The table lists the lattice parameter a, formation energy and lattice parameter b of 7 crystals of space group Pnma that contain palladium. I calculated all values with PET-OMat-S in UPET 0.3.1.

```
crystal  a (Å)  formation energy (eV/atom)  b (Å)
HfPdSi    6.55                     -0.9363  3.909
ThPd      7.30                     -0.7631  4.605
PdSi      5.64                     -0.5254  3.463
PdSn      6.37                     -0.5223  3.904
Pd2Ge     6.23                     -0.5218  3.904
PdGe      5.85                     -0.4485  3.578
CoPdAs    6.49                     -0.3110  3.698
```

The lattice parameter b and the lattice parameter a tend to move together in this set: crystals with a larger lattice parameter b usually have a larger lattice parameter a. Pd2Ge does not follow this: its lattice parameter b is larger than that of CoPdAs (3.904 Å against 3.698 Å), yet its lattice parameter a is smaller (6.23 Å against 6.49 Å). Along PdSi 5.64 Å, PdGe 5.85 Å, PdSn 6.37 Å, where one element moves down its group, the lattice parameter a rises step by step. The largest lattice parameter a in the table belongs to ThPd (7.30 Å), the smallest to PdSi (5.64 Å).